**Calculated minimum direct gaps of crystals that contain aluminium**

The calculations used PBE as implemented in VASP. They were carried out for 12 crystals that contain aluminium. The table gives the resulting minimum direct gaps. The mean atomic mass is not a result of the calculations. It follows from the formula.

| crystal | structure | minimum direct gap (eV) | mean atomic mass (u) |
|---|---|---|---|
| AlGa2Sb3 | I-4m2 | 0.153 | 88.62 |
| Al5InSb6 | Cm | 0.722 | 81.69 |
| AlGaSbAs | R3m | 0.233 | 73.35 |
| AlGa7As8 | Cm | 0.261 | 69.65 |
| Al2Se3 | P6_1 | 2.370 | 58.18 |
| Al3BAs4 | Pm | 0.501 | 48.93 |
| AlAgO2 | P6_3/mmc | 2.439 | 41.71 |
| Y2ScAlN4 | P4mm | 0.271 | 38.22 |
| Sc4AlIn2N7 | R3m | 1.730 | 38.18 |
| Al3InN4 | P3m1 | 1.325 | 31.47 |
| Li3AlMo2As2O14 | P-1 | 2.825 | 27.89 |
| ScAlB2N4 | Pm | 1.918 | 18.70 |

No crystal in the table exceeds the minimum direct gap of Li3AlMo2As2O14, which is 2.825 eV. None falls below that of AlGa2Sb3, which is 0.153 eV. The mean atomic mass and the minimum direct gap tend to move in opposite directions. This holds for most entries.

Compare Al2Se3 with Y2ScAlN4. Al2Se3 has the higher mean atomic mass of the two, 58.18 u against 38.22 u. Its minimum direct gap is still larger, 2.370 eV against 0.271 eV. This pair is an exception. The mean minimum direct gap is 0.216 eV for the 3 crystals that contain gallium. For the rest it is 1.567 eV.

Whether all of these crystals can be made is not settled by calculations of this kind. Some are known only on paper.